### Crystals that contain gallium: elastic constant C44, mean nearest-neighbour distance and formation energy

The table holds 6 crystals that contain gallium with their elastic constant C44, mean nearest-neighbour distance and formation energy, all calculated with BEEF-vdW using VASP.

| crystal | C44 (GPa) | mean nearest-neighbour distance (Å) | formation energy (eV/atom) |
|---|---|---|---|
| AlGaIn2Sb4 (P-4m2) | 27.6 | 2.77 | -0.116 |
| AlGaIr2 (P4/mmm) | 89.6 | 2.63 | -0.658 |
| Y3GaO (Pm-3m) | 43.9 | 2.55 | -1.431 |
| GaFeCo2 (Heusler) | 130.2 | 2.48 | -0.230 |
| YGaO3 (cubic perovskite) | 95.3 | 2.08 | -2.479 |
| LuGaO3 (cubic perovskite) | 91.7 | 2.07 | -2.339 |

On the whole the elastic constant C44 falls as the mean nearest-neighbour distance rises, with some exceptions. I note GaFeCo2 as an exception. Against LuGaO3, it has the larger mean nearest-neighbour distance (2.48 Å against 2.07 Å), while its elastic constant C44 is higher (130.2 GPa against 91.7 GPa). Of all rows, GaFeCo2 shows the highest elastic constant C44, at 130.2 GPa. The lowest elastic constant C44 belongs to AlGaIn2Sb4, at 27.6 GPa.